Computed distance to the site's neighbours, change in volume per atom and gap between filled and empty levels of sulfur-doped crystals that contain tellurium

For 11 sulfur-doped crystals that contain tellurium, the distance to the site's neighbours, change in volume per atom and gap between filled and empty levels were calculated with PBEsol, using the unnamed plane-wave code, and are given in the following table.

```
crystal     crystal structure                     defect  mean distance to neighbours (Å)  change in volume (%)  gap between filled and empty levels (eV)
Al2CuAgTe4                I-4  S-doped, cell of 32 atoms                            2.369                 −2.33                                     1.015
Zn5CdTe6                   Cm  S-doped, cell of 24 atoms                            2.403                 −2.82                                     0.785
InCuTe2                 I-42d  S-doped, cell of 32 atoms                            2.419                 −2.08                                     0.025
Mg2AlAgTe4              I-42m  S-doped, cell of 40 atoms                            2.461                 −1.92                                     1.636
MgTe                      R3m  S-doped, cell of 24 atoms                            2.510                 −3.25                                     2.163
ZrInAgTe3                 P-1  S-doped, cell of 36 atoms                            2.523                 −0.88                                     0.000
CdTe                 wurtzite  S-doped, cell of 36 atoms                            2.571                 −1.75                                     0.636
In3AgP2Te2              P-4m2  S-doped, cell of 32 atoms                            2.651                  0.86                                     0.000
Pb4TeSe3                 Cmmm  S-doped, cell of 32 atoms                            2.999                 −1.66                                     0.097
SnTe                rock salt  S-doped, cell of 32 atoms                            3.028                 −0.88                                     0.000
BaTe                rock salt  S-doped, cell of 32 atoms                            3.312                 −1.52                                     1.465
```

The change in volume per atom ranges from −3.25 % for S-doped MgTe to 0.86 % for S-doped In3AgP2Te2. A larger change in volume per atom goes, as a rule, with a larger distance to the site's neighbours. An exception is S-doped In3AgP2Te2 compared with S-doped BaTe. Although S-doped In3AgP2Te2 has the larger change in volume per atom, 0.86 % against −1.52 %, its distance to the site's neighbours of 2.651 Å is smaller than the 3.312 Å of S-doped BaTe. Averaged over the 3 crystals that contain indium, the change in volume per atom is −0.70 %, compared with −2.02 % for the others.